Here we report calculated density of states near the Fermi level and distance to the site's neighbours for 7 point defects in crystals that contain germanium. All values come from LDA calculations run in CP2K.

```
crystal   crystal structure                      defect  DOS within 0.4 eV of the Fermi level (states/eV per atom)  mean distance to neighbours (Å)
Si2GeSn                P3m1                    5.56% In                                                       0.11                            2.631
GeSn                   Imm2  As-doped, cell of 30 atoms                                                       0.14                            2.605
ZrGeSeS3               P3m1                     8.33% P                                                       0.25                            2.530
SiGe3Sn2               P3m1   P-doped, cell of 24 atoms                                                       0.14                            2.502
Ge3Sn                  P3m1                     16.7% P                                                       0.17                            2.481
Ti3GeC2            P6_3/mmc                     8.33% B                                                       0.28                            2.154
Si2GeC                  R3m   B-doped, cell of 28 atoms                                                       0.17                            2.038
```

Looking at the density of states near the Fermi level, the largest value belongs to Ti3GeC2 with 8.33% B (0.28 states/eV per atom) and the smallest to Si2GeSn with 5.56% In (0.11 states/eV per atom). Broadly, where the distance to the site's neighbours is larger, the density of states near the Fermi level is lower.

Compare ZrGeSeS3 with 8.33% P and Ge3Sn with 16.7% P. ZrGeSeS3 with 8.33% P has the larger distance to the site's neighbours, 2.530 Å against 2.481 Å, yet the density of states near the Fermi level of ZrGeSeS3 with 8.33% P, at 0.25 states/eV per atom, is higher than the 0.17 states/eV per atom of Ge3Sn with 16.7% P. Splitting the table, we find a mean density of states near the Fermi level of 0.14 states/eV per atom for the 4 crystals that contain tin and of 0.23 states/eV per atom for all others.